### Table of mean nearest-neighbour distance and minimum direct gap for films with (010) faces

Here are 10 films with (010) faces with their mean nearest-neighbour distance and minimum direct gap. Every value comes from an LDA calculation run in VASP.

| crystal | crystal structure | film | mean nearest-neighbour distance (Å) | minimum direct gap (eV) |
|---|---|---|---|---|
| CsPbBr3(010) | Pnma | 6.7 Å | 2.95 | 3.286 |
| Al3Sb2As(010) | Imm2 | 12.7 Å | 2.52 | 0.983 |
| MgZn2S3(010) | – | 12 Å, S at the surface | 2.29 | 2.544 |
| LaYO3(010) | P2_1/m | 7.5 Å | 2.20 | 3.192 |
| LuScAlN3(010) | Imm2 | 9.0 Å | 2.12 | 0.383 |
| ZrHfO4(010) | Pmmn | 7.1 Å | 2.00 | 3.470 |
| ZrO2(010) | P2_1/c | 5.2 Å | 1.97 | 2.191 |
| Ta2O5(010) | Cmmm | 12.9 Å | 1.92 | 1.912 |
| Nb2O5(010) | Pmmn | 6.4 Å | 1.88 | 2.708 |
| TiO2(010) | Pbcn | 5.4 Å | 1.82 | 2.767 |

Of all the crystals here, ZrHfO4(010) has the largest minimum direct gap (3.470 eV) and LuScAlN3(010) the smallest (0.383 eV). There is no clear trend linking mean nearest-neighbour distance and minimum direct gap among these crystals. Averaged over the 6 crystals that contain oxygen, the minimum direct gap is 2.707 eV. Averaged over all the others, it is 1.799 eV.